## Computed distance to the site's neighbours, maximum gap near the Fermi level and change in volume per atom of point defects in crystals that contain arsenic

The table below holds calculated values of distance to the site's neighbours, maximum gap near the Fermi level and change in volume per atom for 12 point defects in crystals that contain arsenic. All of them come from PBE runs in the unnamed code.

```
crystal,crystal structure,defect,mean distance to neighbours (Å),max. gap near the Fermi level (eV),change in volume (%)
Mg2As2O7,C2/m,"P-doped, cell of 33 atoms",1.56,3.4,-2.123
GaB5As6,Cm,"Ge-doped, cell of 36 atoms",2.10,0.3,-0.255
Ga3As2P,P3m1,"Ge-doped, +0.5% biaxial strain in the (0001) plane, cell of 24 atoms",2.46,0.4,0.687
GaAs,zinc blende,"Zn-doped, cell of 32 atoms",2.46,0.2,-0.300
Al4SbAsP2,Pm,12.5% Si,2.48,0.7,0.512
OsAsP,Pmn2_1,"Ge-doped, cell of 24 atoms",2.52,0.6,0.298
Ga3AsP2,Cm,8.33% Hg,2.54,0.7,1.569
Al2In5AsP6,Imm2,"Hg-doped, cell of 28 atoms",2.58,0.6,1.468
Tl3AsSe3,R3m,"Ge-doped, cell of 28 atoms",2.59,0.7,-1.577
Zn2SiGeAs4,I-4,"In-doped, cell of 32 atoms",2.62,0.2,1.980
Al2InAs3,Imm2,16.7% Se,2.64,0.5,2.408
Al2SbAs,P3m1,"Te-doped, cell of 36 atoms",2.79,0.2,2.009
```

In most pairs of crystals, the one with the larger distance to the site's neighbours also has the larger change in volume per atom. Ge-doped Tl3AsSe3 and Ge-doped Ga3As2P go against this tendency: Ge-doped Tl3AsSe3 has the larger distance to the site's neighbours (2.59 Å against 2.46 Å), yet its change in volume per atom is smaller (-1.577 % against 0.687 %). The distance to the site's neighbours peaks at 2.79 Å for Te-doped Al2SbAs and bottoms out at 1.56 Å for P-doped Mg2As2O7. Nearly equal distances to the site's neighbours, 2.58 Å for Hg-doped Al2In5AsP6 and 2.59 Å for Ge-doped Tl3AsSe3, come with changes in volume per atom that differ clearly, 1.468 % and -1.577 %.